**Comparing density, density of states near the Fermi level, Fermi velocity and mean nearest-neighbour distance across crystals with the fluorite structure that contain hydrogen**

In this section we compare 6 crystals with the fluorite structure that contain hydrogen. With PW91 in SIESTA, we calculate their density, density of states near the Fermi level, Fermi velocity and mean nearest-neighbour distance, which the table lists.

| crystal | density (g/cm³) | DOS within 0.2 eV of the Fermi level (states/eV per atom) | mean Fermi velocity (×10⁵ m/s) | mean nearest-neighbour distance (Å) |
|---|---|---|---|---|
| VH2 | 4.724 | 0.5 | 3.4 | 1.822 |
| TiH2 | 3.843 | 0.6 | 1.9 | 1.913 |
| NbH2 | 6.644 | 0.3 | 5.3 | 1.975 |
| ScH2 | 2.873 | 0.2 | 5.4 | 2.066 |
| LuH2 | 9.394 | 0.2 | 7.2 | 2.166 |
| LaH2 | 5.171 | 0.3 | 5.1 | 2.449 |

The largest mean nearest-neighbour distance we find is that of LaH2, 2.449 Å, and the smallest mean nearest-neighbour distance is that of VH2, 1.822 Å. As a rule, the table shows a smaller mean nearest-neighbour distance for crystals whose density of states near the Fermi level is higher. Compared with ScH2, LaH2 goes against the trend. It has a higher density of states near the Fermi level, 0.3 states/eV per atom instead of 0.2 states/eV per atom, and still its mean nearest-neighbour distance of 2.449 Å is larger than the 2.066 Å of ScH2.